### Table of work function and density of states near the Fermi level: films with (110) faces

The work function and density of states near the Fermi level of 7 films with (110) faces were computed with VASP 6.6.1, using PBEsol, and are shown in the following table.

| crystal | crystal structure | film | work function (eV) | DOS within 0.2 eV of the Fermi level (states/eV per atom) |
|---|---|---|---|---|
| ZrAlC2(110) | P4/mmm | 11.4 Å | 4.142 | 0.62 |
| Cs2WCl6(110) | – | 7 Å, Cl at the surface | 4.165 | 1.48 |
| InN(110) | rock salt | 16.5 Å | 4.495 | 0.11 |
| MnFeNiPd(110) | P4mm | 7.6 Å | 4.536 | 0.76 |
| FeCo2Ni(110) | P4/mmm | 5.2 Å | 4.822 | 1.39 |
| Al3NiPtRh(110) | P4mm | 8.3 Å | 4.872 | 0.48 |
| FeCo(110) | CsCl type | 6.0 Å | 4.965 | 0.74 |

In this table, the work function and the density of states near the Fermi level show no clear relation.